The table lists the volume per atom, density and minimum direct gap of 12 crystals of three elements, calculated with SCAN0 in VASP.

```
crystal                volume per atom (Å³)  density (g/cm³)  minimum direct gap (eV)
CdGeN2 (I-42d)                         12.8             6.90                    3.056
LiAgTe (half-Heusler)                  22.4             5.99                    2.025
Al2HgTe4 (P-42m)                       31.9             5.69                    2.321
CdGeAs2 (I-42d)                        24.6             5.64                    1.286
LiAgSe (half-Heusler)                  19.3             5.56                    1.749
LaCuO2 (R-3m)                          17.8             5.46                    4.861
Al2CdTe4 (P-42m)                       32.2             4.98                    3.141
ZnAl2Te4 (P-42m)                       30.2             4.94                    3.190
LiAgS (half-Heusler)                   17.5             4.65                    2.267
CdGeP2 (I-42d)                         22.1             4.65                    2.628
Li2SnTe3 (Imm2)                        32.1             4.44                    2.093
CaAl2Te4 (P-42m)                       36.5             3.93                    3.066
```

The data give no indication of a systematic dependence of the minimum direct gap on the density. Descending the group in the series CdGeN2 3.056 eV, CdGeP2 2.628 eV, CdGeAs2 1.286 eV lowers the minimum direct gap at every step. The minimum direct gap ranges from 1.286 eV for CdGeAs2 to 4.861 eV for LaCuO2.